Calculated elastic constant C12, transverse speed of sound and elastic constant C33 for 15 crystals that contain palladium. Method: PET-OMat-S. Code: UPET.

```
crystal       structure  C12 (GPa)  transverse speed of sound (km/s)  C33 (GPa)
Ni2PdPt             R3m        154                             2.463        321
MnFe4Ni3Pd2        P4mm         63                             2.973        257
ZrHfPd6          P4/mmm        133                             2.548        243
MnFe2PdPt2       P4/mmm         71                             2.328        237
MnCoPd3Pt3        P-4m2        145                             2.153        228
Ni2Pd            I4/mmm        116                             2.692        223
NiPdGe2            Pmm2        116                             2.052        211
Ti3Pd3Si2Ge       P-62m        112                             2.916        196
NiAuPdSn           P3m1         94                             1.240        187
In3NiPd            P3m1         67                             2.102        175
InAgAuPd           P3m1         73                             1.244        162
Ag2Au3Pd4Sn3      P-3m1         92                             0.986        141
NiPdBi2           P-3m1         71                             1.668        136
Hg2PdPt3Te6       P-3m1         43                             1.389         62
PdPtTe4           P-3m1         44                             1.728         54
```

Largest value of transverse speed of sound is for MnFe4Ni3Pd2 (2.973 km/s). Smallest is for Ag2Au3Pd4Sn3 (0.986 km/s). Crystals with a higher elastic constant C33 mostly have a higher transverse speed of sound too. Not without exceptions.

MnFe2PdPt2 is an exception with respect to Ti3Pd3Si2Ge. Its elastic constant C33 is higher (237 GPa against 196 GPa), but its transverse speed of sound is lower (2.328 km/s against 2.916 km/s). Average transverse speed of sound: 1.157 km/s over the 3 crystals that contain gold, 2.251 km/s over all others.

These calculations do not show whether all of these crystals can be made. Some exist only on paper.